# Crystals that contain molybdenum, with computed shear modulus and transverse speed of sound

The following values of shear modulus and transverse speed of sound were computed for 11 crystals that contain molybdenum. All calculations were performed with PET-OMAD-S in UPET.

```
crystal     structure  shear modulus (GPa)  transverse speed of sound (km/s)
TiMoC2         P4/mmm                152.2                              4.67
Ti4MoN5          R-3m                136.8                              4.65
CrRe2MoO12     I4/mmm                124.3                              4.65
W5Mo2C7            Cm                241.9                              4.19
TiVMoC2           R3m                102.6                              3.92
HfNb2Mo3N6      P-6m2                147.3                              3.85
TaMoN            P3m1                102.3                              2.82
HfMoC            P3m1                 76.6                              2.58
WMo2Sn6          C222                 69.1                              2.56
TiNbMo2          P2/m                 49.1                              2.37
WMoPb2O8          I-4                 24.1                              1.77
```

The shear modulus ranges from 24.1 GPa for WMoPb2O8 to 241.9 GPa for W5Mo2C7. As a rule, though not without exceptions, the shear modulus is higher for those crystals whose transverse speed of sound is higher. The trend does not hold for CrRe2MoO12 and HfNb2Mo3N6: although CrRe2MoO12 has the higher transverse speed of sound of the two (4.65 km/s against 3.85 km/s), its shear modulus of 124.3 GPa is lower than the 147.3 GPa of HfNb2Mo3N6.